# Point defects in crystals that contain tin: calculated defect formation energy, maximum gap near the Fermi level and outward shift of the neighbours

I calculated defect formation energy, maximum gap near the Fermi level and outward shift of the neighbours for 11 point defects in crystals that contain tin with rVV10, using the unnamed code. The results are collected in the table below.

\begin{tabular}{lrrrrr}
\hline
crystal & crystal structure & defect & defect formation energy (eV) & max. gap near the Fermi level (eV) & mean outward shift of neighbours (Å) \\
\hline
GeSnO4 & P-3m1 & Ge vacancy, cell of 23 atoms & 9.06 & 1.0 & 0.19 \\
Ge3SnTeSe3 & Pm & Sn vacancy, cell of 31 atoms & 1.52 & 0.4 & -0.03 \\
PbSnS2 & Amm2 & S vacancy (5-fold site), cell of 23 atoms & 2.23 & 0.4 & -0.11 \\
GeSnSb4Te8 & R-3m & Sb-on-Te antisite (site 1 of 4), cell of 42 atoms & 0.45 & 0.2 & -0.13 \\
SiSnS4 & P-4m2 & Si-on-S antisite (next to 2 Si), cell of 24 atoms & 2.57 & 0.4 & -0.01 \\
SnPbO2 & I-4m2 & Pb vacancy, cell of 31 atoms & 2.72 & 0.8 & 0.17 \\
Ge2Sn2Se3S & Pm & Se vacancy (site 4 of 6), cell of 31 atoms & 2.07 & 0.5 & -0.38 \\
SnO & Pmn2\_1 & Sn vacancy, +2.4\% biaxial strain in the (010) plane, cell of 31 atoms & 3.52 & 1.6 & 0.37 \\
GeSnTeSe & Pm & Se vacancy (next to 3 Ge), cell of 31 atoms & 2.08 & 0.4 & -0.15 \\
HfSnSeS3 & P3m1 & Se-on-Sn antisite, cell of 24 atoms & 2.05 & 0.5 & -0.01 \\
Ge7SnSe7S & Pm & Se vacancy (site 4 of 7), cell of 31 atoms & 1.51 & 0.6 & 0.20 \\
\hline
\end{tabular}

The largest value of outward shift of the neighbours in this set, 0.37 Å, is that of the Sn vacancy in SnO. The smallest, −0.38 Å, is that of the Se vacancy in Ge2Sn2Se3S. Crystals with a larger outward shift of the neighbours mostly have a larger maximum gap near the Fermi level as well. An exception is the Sn vacancy in Ge3SnTeSe3: its outward shift of the neighbours (−0.03 Å) is larger than that of the Se vacancy in Ge2Sn2Se3S (−0.38 Å), yet its maximum gap near the Fermi level (0.4 eV) is smaller than that of the Se vacancy in Ge2Sn2Se3S (0.5 eV). Averaged over the 3 crystals that contain oxygen, the outward shift of the neighbours is 0.24 Å, against −0.08 Å for the remaining ones. All defects are taken as neutral. Their energies refer to atoms exchanged with the pure elements.